# Crystals that contain platinum: maximum zone-centre phonon frequency without LO shift, shear modulus, elastic constant C11 and minimum optical phonon frequency

Calculated values of maximum zone-centre phonon frequency without LO shift, shear modulus, elastic constant C11 and minimum optical phonon frequency are given below for 7 crystals that contain platinum. All were obtained with PET-MAD-S 1.6+D3(BJ) using UPET 0.3.1.

```
crystal,"max. phonon at Γ, no LO shift (cm⁻¹)",shear modulus (GPa),C11 (GPa),min. optical phonon at Γ (cm⁻¹)
Rb4TiPtH12 (P-3m1),2163.6,14.5,40.79,50.6
HfPtSi (half-Heusler),285.8,69.7,251.74,187.9
Rb4TiPtCl12 (P-3m1),359.8,8.0,42.10,21.4
Rb4TiPtBr12 (P-3m1),286.2,6.5,37.66,14.6
HfPtGe (half-Heusler),194.7,55.7,212.77,170.8
ZrPtGe (half-Heusler),210.2,54.8,203.49,184.0
PdPt3S8 (R-3m),353.1,27.3,145.29,114.2
```

Where the shear modulus is higher, the elastic constant C11 is, as a rule, higher too. Against this trend, the elastic constant C11 of Rb4TiPtH12 (40.79 GPa) is lower than that of Rb4TiPtCl12 (42.10 GPa), even though the shear modulus of Rb4TiPtH12 (14.5 GPa) is higher than that of Rb4TiPtCl12 (8.0 GPa). Averaged over the 3 crystals that contain titanium, the shear modulus is 9.7 GPa. For the other crystals the average is 51.9 GPa. Among the crystals listed, HfPtSi has the highest shear modulus, at 69.7 GPa, and Rb4TiPtBr12 the lowest, at 6.5 GPa. Such calculations give no indication of whether every one of these crystals can be made, and some of them exist only on paper.